Values of density and mean nearest-neighbour distance were computed with PET-OMat-S in UPET for 13 crystals of space group Pmmm. They are listed below. The mean atomic mass is not a result of the calculations. It follows directly from the chemical formula.

```
crystal      density (g/cm³)  mean nearest-neighbour distance (Å)  mean atomic mass (u)
Al3In                    4.2                               2.8569                  48.9
ZnGeB4                   5.1                               2.0137                  30.2
MnFe2Co                  8.4                               2.4921                  56.4
Pb4SeS3                  7.5                               3.0096                 125.5
Al7Co4Ir                 5.7                               2.4287                  51.4
Sc2AlInN4                5.3                               2.1704                  36.0
Si3GeO8                  4.7                               1.7972                  23.7
CsGeI2Cl                 4.2                               3.0897                  99.0
Fe3Co3Ni2                8.6                               2.4788                  57.7
Mn3In2Re3C2             12.0                               2.1891                  97.7
CsSnI2Cl                 4.1                               3.2374                 108.2
ZrTiTa2Si4               7.9                               2.6111                  76.7
CsPbI2Cl                 4.6                               3.2872                 125.9
```

Of all crystals in the table, CsPbI2Cl has the largest mean nearest-neighbour distance, at 3.2872 Å. Si3GeO8 has the smallest, at 1.7972 Å. There is a tendency for the mean atomic mass to be higher in crystals whose mean nearest-neighbour distance is larger. The trend is broken by Al3In and Mn3In2Re3C2. With 2.8569 Å, Al3In has a larger mean nearest-neighbour distance than Mn3In2Re3C2 with 2.1891 Å, but the mean atomic mass of Al3In (48.9 u) is lower than that of Mn3In2Re3C2 (97.7 u).